**Density and formation energy of crystals that contain zinc**

Below are calculated values of the density and formation energy for 19 crystals that contain zinc, obtained with rev-vdW-DF2 in VASP.

<table>
<tr><th>crystal</th><th>structure</th><th>density (g/cm³)</th><th>formation energy (eV/atom)</th></tr>
<tr><td>TiZnO3</td><td>R3c</td><td>5.141</td><td>-2.570</td></tr>
<tr><td>Ba2ZnOsO6</td><td>Fm-3m</td><td>7.789</td><td>-2.126</td></tr>
<tr><td>Mg2ZnCdO4</td><td>P4mm</td><td>5.082</td><td>-1.703</td></tr>
<tr><td>ZnGeO3</td><td>R3c</td><td>6.334</td><td>-1.675</td></tr>
<tr><td>ZnSn3O4</td><td>P4mm</td><td>5.700</td><td>-1.360</td></tr>
<tr><td>ZnGe2Sn3O6</td><td>P4mm</td><td>5.547</td><td>-1.301</td></tr>
<tr><td>ZnGeO2</td><td>Cm</td><td>5.290</td><td>-1.281</td></tr>
<tr><td>ZnSnO2</td><td>Pmma</td><td>4.949</td><td>-1.269</td></tr>
<tr><td>ZnGeO2</td><td>Pmma</td><td>4.544</td><td>-1.145</td></tr>
<tr><td>ZnPb3O4</td><td>Cm</td><td>8.268</td><td>-1.143</td></tr>
<tr><td>ZnCdO2</td><td>P4/nmm</td><td>6.079</td><td>-0.943</td></tr>
<tr><td>Zn2In2S5</td><td>R3m</td><td>4.324</td><td>-0.701</td></tr>
<tr><td>Mg2Zn2Te2SeS</td><td>P4mm</td><td>5.115</td><td>-0.698</td></tr>
<tr><td>ZnPbS2</td><td>Cm</td><td>5.664</td><td>-0.571</td></tr>
<tr><td>ZnHgSe2</td><td>R3m</td><td>6.657</td><td>-0.379</td></tr>
<tr><td>Zn3CrTl2Se4</td><td>P-4m2</td><td>6.834</td><td>-0.248</td></tr>
<tr><td>ZnCu2Pd</td><td>Heusler</td><td>9.474</td><td>-0.162</td></tr>
<tr><td>ZnFeTe2</td><td>P-4m2</td><td>6.287</td><td>-0.022</td></tr>
<tr><td>MgZnSn2H6</td><td>Amm2</td><td>3.064</td><td>0.268</td></tr>
</table>

No consistent trend links the formation energy to the density in these data. Averaged over the 3 crystals that contain magnesium, the density is 4.420 g/cm³, whereas the remaining crystals average 6.180 g/cm³. ZnGeO2 (Pmma) and ZnPb3O4 differ little in formation energy, at -1.145 eV/atom and -1.143 eV/atom, but clearly in density, at 4.544 g/cm³ and 8.268 g/cm³.